Computed band gaps for crystals of three elements

The following table gives the band gaps of 14 crystals of three elements, as calculated with HSE06@PBE in GPAW 26.7.0. Structural relaxation had been carried out separately, with PBEsol, prior to these calculations. The column for the mean atomic mass was determined by the formula of each compound, not by the calculations.

```
crystal,band gap (eV),mean atomic mass (u)
Bi2TeO6 (Cmce),2.5,71.28
Ca4Sb2Se (P-6m2),1.8,68.97
Al4Sb3P (P-43m),1.5,63.02
Mg2AsI (R3m),1.5,62.61
NbBiO4 (Cmmm),2.7,60.98
Na2PbO2 (P2_12_12_1),3.2,57.04
TaGaO4 (I-4m2),4.4,52.44
TaNbO5 (C2/m),3.7,50.55
NaYS2 (R-3m),3.3,44.00
CsMgF3 (cubic perovskite),9.1,42.84
MgNb2O6 (P4_2/mnm),4.2,34.01
HfSi5N8 (Pm),4.4,30.78
AlGaO3 (Imma),3.8,28.94
LiAlF4 (Cmmm),9.9,18.32
```

A tendency was apparent for the mean atomic mass to be lower in crystals whose band gap was larger. This did not hold for CsMgF3 and AlGaO3. The band gap of CsMgF3, 9.1 eV, exceeded that of AlGaO3, 3.8 eV, but the mean atomic mass of CsMgF3 was higher, at 42.84 u against 28.94 u.